Crystals of space group R3 that contain oxygen: maximum zone-centre phonon frequency without LO shift and longitudinal speed of sound

Here we look at 17 crystals of space group R3 that contain oxygen. Their maximum zone-centre phonon frequency without LO shift and longitudinal speed of sound were calculated with SevenNet-0 in SevenNet 0.13.0 and are given in the table. We list the mean atomic mass for reference. It is worked out from the formula, not from the calculations.

```
crystal     max. phonon at Γ, no LO shift (cm⁻¹)  longitudinal speed of sound (km/s)  mean atomic mass (u)
CsKHfH6O6                                3412.76                                3.14                    30
ZnSnBi2O6                                 583.60                                3.80                    70
FeSnBi2O6                                 597.08                                3.85                    69
La2TiBiO6                                 579.62                                3.87                    63
La2RuBiO6                                 470.07                                3.92                    68
ScFeBi2O6                                 596.37                                4.17                    61
ZnPdPb2O6                                 466.53                                4.21                    68
Sc2RuBiO6                                 545.92                                5.29                    50
HfCd2SnO6                                 689.81                                5.55                    62
LuScAlInO6                                616.63                                6.04                    46
YScAlInO6                                 614.71                                6.70                    37
Y3AlO6                                    616.14                                6.77                    39
LuSc2AlO6                                 633.25                                7.18                    39
Zn2SiSnO6                                 737.04                                7.27                    37
V3AlO6                                    603.75                                7.28                    28
Al2GaInO6                                 661.69                                7.43                    33
Mg2SiSnO6                                 675.08                                7.51                    29
```

As a rule of thumb for this table, the mean atomic mass is lower in crystals whose longitudinal speed of sound is higher. HfCd2SnO6 and CsKHfH6O6 go against this. Although HfCd2SnO6 has the higher longitudinal speed of sound of the two, 5.55 km/s against 3.14 km/s, its mean atomic mass is higher, 62 u against 30 u. Mg2SiSnO6 has the highest longitudinal speed of sound here, 7.51 km/s, while CsKHfH6O6 has the lowest longitudinal speed of sound, 3.14 km/s.